Calculations with rVV10, run in the unnamed code, supplied the volume per atom and density of the 15 crystals of three elements collected in the table below. The mean atomic mass does not come from the calculations at all but simply from the composition in the formula.

| crystal | volume per atom (Å³) | mean atomic mass (u) | density (g/cm³) |
|---|---|---|---|
| ZnHg2S3 (P1) | 23.03 | 94 | 6.763 |
| Ga2TeSe (R3m) | 28.52 | 87 | 5.037 |
| TaWO4 (P-6m2) | 12.16 | 71 | 9.762 |
| AlGa2N3 (Fmm2) | 14.02 | 35 | 4.115 |
| Zr2Te3Se (P3m1) | 30.32 | 107 | 5.880 |
| Cd2SeS (P4/nmm) | 22.59 | 84 | 6.172 |
| NbPtSe4 (P2/m) | 23.28 | 101 | 7.178 |
| IrOsS4 (P2/m) | 18.33 | 85 | 7.710 |
| ZrHfS4 (P2/m) | 22.90 | 66 | 4.809 |
| AlB2Sb3 (P3m1) | 20.71 | 69 | 5.531 |
| InB2As3 (Fmm2) | 22.18 | 60 | 4.507 |
| TaSn2S6 (P-3m1) | 22.37 | 68 | 5.038 |
| SnTeS (P-6m2) | 27.90 | 93 | 5.523 |
| Cu2GeCl6 (R-3) | 21.98 | 46 | 3.462 |
| As3PTe6 (Cm) | 29.39 | 102 | 5.771 |

In most cases, the crystals with the higher mean atomic mass are also the ones with the larger volume per atom. IrOsS4 and ZrHfS4 go against the tendency: IrOsS4 has the higher mean atomic mass of the two (85 u against 66 u), while its volume per atom is smaller (18.33 Å³ against 22.90 Å³). The same kind of departure appears for TaWO4 and InB2As3. Here TaWO4 is the crystal with the higher mean atomic mass, at 71 u rather than 60 u, but its volume per atom, 12.16 Å³, is smaller than the 22.18 Å³ of InB2As3. A mean volume per atom of 29.03 Å³ for the 4 crystals that contain tellurium stands against 20.32 Å³ for all the others. At one end of the range stands Zr2Te3Se, whose volume per atom of 30.32 Å³ is the largest here. At the other end is TaWO4, with 12.16 Å³.